**The defect formation energy and gap between filled and empty levels of selenium vacancies**

For 9 selenium vacancies, the defect formation energy and gap between filled and empty levels were calculated with PBE+D3(BJ) using VASP, and the results are collected in the table below.

\begin{tabular}{lrrrr}
\hline
crystal & crystal structure & defect & defect formation energy (eV) & gap between filled and empty levels (eV) \\
\hline
W3MoSe6S2 & P3m1 & Se vacancy (site 3 of 6), cell of 35 atoms & 3.00 & 0.43 \\
Sn2Se3S & P3m1 & Se vacancy (site 3 of 3), cell of 23 atoms & 1.34 & 0.14 \\
Ga2In2TeSe3 & P3m1 & Se vacancy (site 1 of 3), cell of 31 atoms & 2.25 & 0.22 \\
Ga7InSe7S & P3m1 & Se vacancy (site 1 of 7), cell of 47 atoms & 2.87 & 0.43 \\
Sb2Se3 & R-3m & Se vacancy (3-fold site), cell of 34 atoms & 1.18 & 0.25 \\
GaSe & P6\_3mc & Se vacancy (site 3 of 4), cell of 47 atoms & 1.73 & 0.38 \\
Ga2TeSe & R3m & Se vacancy, cell of 27 atoms & 3.15 & 0.13 \\
HfSeS & P3m1 & Se vacancy (site 1 of 4), cell of 35 atoms & 3.51 & 0.00 \\
Ga4TeSeS2 & P3m1 & Se vacancy, cell of 31 atoms & 2.86 & 0.00 \\
\hline
\end{tabular}

The gap between filled and empty levels does not appear to follow the defect formation energy in any consistent way across this set of crystals. Energies are reported for neutral defects, the atoms being exchanged with the pure elements.